## Table of work function and mean nearest-neighbour distance for films with (110) faces

For 8 films with (110) faces, the work function and mean nearest-neighbour distance given below were calculated with PBE using VASP.

```
crystal         crystal structure                     film  work function (eV)  mean nearest-neighbour distance (Å)
NaLa2Tl3(110)                   –   8 Å, La at the surface                3.17                                3.331
Li(110)                       bcc                    7.3 Å                3.32                                2.906
Zn2Cu5Au3(110)                  –  10 Å, Zn at the surface                4.27                                2.643
Al2Pd3(110)                I4/mmm                    6.5 Å                4.75                                2.537
AlCuSn(110)                     –   8 Å, Sn at the surface                4.18                                2.508
Fe2CoNi(110)                 Pmmm                    8.2 Å                4.84                                2.462
MnCoNi2(110)                 Pmmm                    6.2 Å                4.72                                2.460
In5As3N2(110)                   –   11 Å, N at the surface                4.57                                2.401
```

A larger work function tends to go with a smaller mean nearest-neighbour distance. Al2Pd3(110) departs from this: its work function is larger than that of In5As3N2(110) (4.75 eV against 4.57 eV), yet its mean nearest-neighbour distance is larger (2.537 Å against 2.401 Å). Among these crystals the work function is largest for Fe2CoNi(110) (4.84 eV) and smallest for NaLa2Tl3(110) (3.17 eV).